The table lists density and formation energy for 9 crystals of four elements, calculated with MACE-MPA-0 in MACE.

```json
[
  {"crystal": "LaY2ScO6", "structure": "P3m1", "density (g/cm³)": 5.5, "formation energy (eV/atom)": -3.55},
  {"crystal": "Ba2HfTiO6", "structure": "P4mm", "density (g/cm³)": 7.0, "formation energy (eV/atom)": -3.38},
  {"crystal": "ZrHfTi2O8", "structure": "Amm2", "density (g/cm³)": 6.3, "formation energy (eV/atom)": -3.27},
  {"crystal": "SrLaCuO4", "structure": "Cmmm", "density (g/cm³)": 6.2, "formation energy (eV/atom)": -2.39},
  {"crystal": "KGdSn2O6", "structure": "P4/mmm", "density (g/cm³)": 6.5, "formation energy (eV/atom)": -2.19},
  {"crystal": "MgPb2TeO6", "structure": "Fm-3m", "density (g/cm³)": 8.3, "formation energy (eV/atom)": -1.61},
  {"crystal": "Y2GaInN4", "structure": "P2/m", "density (g/cm³)": 6.7, "formation energy (eV/atom)": -0.74},
  {"crystal": "ScGeSbSe4", "structure": "I-4m2", "density (g/cm³)": 5.2, "formation energy (eV/atom)": -0.65},
  {"crystal": "InB5Sb4N2", "structure": "P3m1", "density (g/cm³)": 5.7, "formation energy (eV/atom)": 0.44}
]
```

MgPb2TeO6 has the highest density, 8.3 g/cm³. ScGeSbSe4 has the lowest, 5.2 g/cm³. Within these crystals, formation energy says little about density.